For 9 crystals that contain selenium, the mean nearest-neighbour distance and density were calculated with MACE-MPA-0 in MACE. The results follow. The column of mean atomic mass derives from composition alone.

| crystal | mean nearest-neighbour distance (Å) | density (g/cm³) | mean atomic mass (u) |
|---|---|---|---|
| Hg4SeS3 (P3m1) | 2.6124 | 7.226 | 122.19 |
| Mg2Hg4SeS5 (P3m1) | 2.5497 | 5.703 | 90.85 |
| Mg3Hg2Se5 (I-4m2) | 2.6342 | 5.027 | 86.90 |
| HfZnCu2Se4 (I-4) | 2.4697 | 6.021 | 85.86 |
| ZnCd2SeS2 (P3m1) | 2.5162 | 4.716 | 72.22 |
| Zn6Cd6Te2SeS9 (P31m) | 2.4477 | 4.663 | 70.39 |
| Mg2ZnHgSe2S2 (Amm2) | 2.4827 | 4.401 | 67.08 |
| Ge4SeS3 (R3m) | 2.5648 | 4.436 | 58.21 |
| Be2SeS (P-4m2) | 2.1685 | 3.320 | 32.26 |

Crystals with a higher mean atomic mass tend to have a higher density as well. Compare Mg2Hg4SeS5 and HfZnCu2Se4. The mean atomic mass is higher for Mg2Hg4SeS5 (90.85 u) than for HfZnCu2Se4 (85.86 u), while the density is lower for Mg2Hg4SeS5 (5.703 g/cm³) than for HfZnCu2Se4 (6.021 g/cm³). The volume per atom of Mg2Hg4SeS5 is 26.45 Å³, that of HfZnCu2Se4 is 23.68 Å³. Since density is mean atomic mass over volume per atom, the larger volume makes Mg2Hg4SeS5 less dense than HfZnCu2Se4, despite its heavier atoms.